Point defects in crystals that contain tin: change in volume per atom, maximum gap near the Fermi level and distance to the site's neighbours

The table below lists the change in volume per atom, maximum gap near the Fermi level and distance to the site's neighbours of 9 point defects in crystals that contain tin, calculated with r2SCAN in VASP 6.6.1.

| crystal | crystal structure | defect | change in volume (%) | max. gap near the Fermi level (eV) | mean distance to neighbours (Å) |
|---|---|---|---|---|---|
| SnSiO4 | Cmmm | 25% N | 3.637 | 1.875 | 2.063 |
| Ge3Sn3N8 | P-6 | S-doped, cell of 28 atoms | 3.227 | 0.880 | 2.446 |
| Cu2ZnSnS4 | I-4 | Na-doped, cell of 32 atoms | 1.883 | 0.644 | 2.575 |
| Sn4Se5S3 | Cm | Br-doped, cell of 24 atoms | 1.323 | 0.659 | 2.905 |
| Si7Sn | P-43m | Ga-doped, cell of 32 atoms | 0.405 | 0.288 | 2.417 |
| Si5SnC6 | P3m1 | 16.7% N | -0.670 | 0.887 | 1.913 |
| GeSnTeS | R3m | Se-doped, cell of 28 atoms | -0.947 | 0.578 | 2.624 |
| ZrPdSn | half-Heusler | P-doped, cell of 24 atoms | -1.752 | 0.585 | 2.652 |
| Si3Ge5Sn2 | C2 | 10% C | -6.110 | 0.312 | 2.121 |

The largest maximum gap near the Fermi level in the table belongs to SnSiO4 with 25% N, at 1.875 eV. The smallest belongs to Ga-doped Si7Sn, at 0.288 eV. On the whole, the maximum gap near the Fermi level is larger where the change in volume per atom is larger, though the tendency is not strict. The tendency does not hold for Na-doped Cu2ZnSnS4 and Si5SnC6 with 16.7% N. Although the change in volume per atom of Na-doped Cu2ZnSnS4 is larger (1.883 %, compared with -0.670 %), its maximum gap near the Fermi level of 0.644 eV is smaller than the 0.887 eV of Si5SnC6 with 16.7% N.